For 8 crystals of space group R-3m, the effective electron mass and minimum direct gap were calculated with PBE, using CP2K, and are collected in the table that follows. The column of mean atomic masses is derived from the formulas and not from the calculations.

```
crystal,mean atomic mass (u),electron mass (mₑ),minimum direct gap (eV)
Y2ScGaN4,43.6,0.33,1.4
K4PdPtF12,38.1,3.94,1.6
Y2ScAlN4,38.2,0.26,1.3
Y2ScInN4,49.2,0.40,1.5
Li4AgBr5,53.5,0.42,2.9
ZrSi5N8,24.6,0.47,1.5
Cs2ZrZn3F12,43.4,0.54,3.8
Cs2HF,71.5,0.91,3.3
```

A larger minimum direct gap is generally accompanied by a larger effective electron mass in this table. Consider, as a counterexample, Cs2ZrZn3F12 and K4PdPtF12. The minimum direct gap is 3.8 eV for Cs2ZrZn3F12 and 1.6 eV for K4PdPtF12, whereas the effective electron mass is 0.54 mₑ and 3.94 mₑ, so the effective electron mass of Cs2ZrZn3F12 is smaller despite its larger minimum direct gap. Consider the series Y2ScAlN4 1.3 eV, Y2ScGaN4 1.4 eV, Y2ScInN4 1.5 eV. Only one element is exchanged, moving down a group, and the minimum direct gap increases with every step. Averaged over the 4 crystals that contain nitrogen, the minimum direct gap is 1.4 eV. For the remaining crystals the mean is 2.9 eV.